### Films that contain oxygen, electron affinity and band gap

Calculated electron affinity and band gap for 9 films that contain oxygen (LDA, VASP 6.6.1). Before these runs the structures were relaxed with a different method, PBE.

| crystal | crystal structure | film | electron affinity (eV) | band gap (eV) |
|---|---|---|---|---|
| ScAlO3(11-20) | R3c | 10.2 Å | 3.25 | 3.789 |
| MgSn2O3(010) | P2_1/m | 6.0 Å | 3.44 | 1.423 |
| GeSnO4(010) | Cmmm | 10.0 Å | 6.73 | 0.786 |
| TiO2(010) | Pnma | 3.8 Å | 4.70 | 3.430 |
| CdPdO2(110) | Pmna | 5.3 Å | 4.88 | 0.621 |
| Cu2O(111) | Pn-3m | 5.0 Å | 4.89 | 0.748 |
| ScTaO4(001) | P2/c | 10.3 Å | 3.88 | 3.179 |
| AlGaO3(0001) | R-3 | 4.5 Å | 3.64 | 2.632 |
| GeO2(110) | rutile | 15.9 Å | 6.95 | 1.181 |

Of all entries, ScAlO3(11-20) shows the largest band gap (3.789 eV) and CdPdO2(110) the smallest (0.621 eV). The electron affinity broadly runs against the band gap: a larger band gap usually comes with a smaller electron affinity. TiO2(010) goes against this: its band gap is larger than that of MgSn2O3(010) (3.430 eV against 1.423 eV), yet its electron affinity of 4.70 eV is larger than the 3.44 eV of MgSn2O3(010). GeO2(110) and CdPdO2(110) also go against the trend. GeO2(110) has the larger band gap (1.181 eV against 0.621 eV), yet its electron affinity is larger (6.95 eV against 4.88 eV).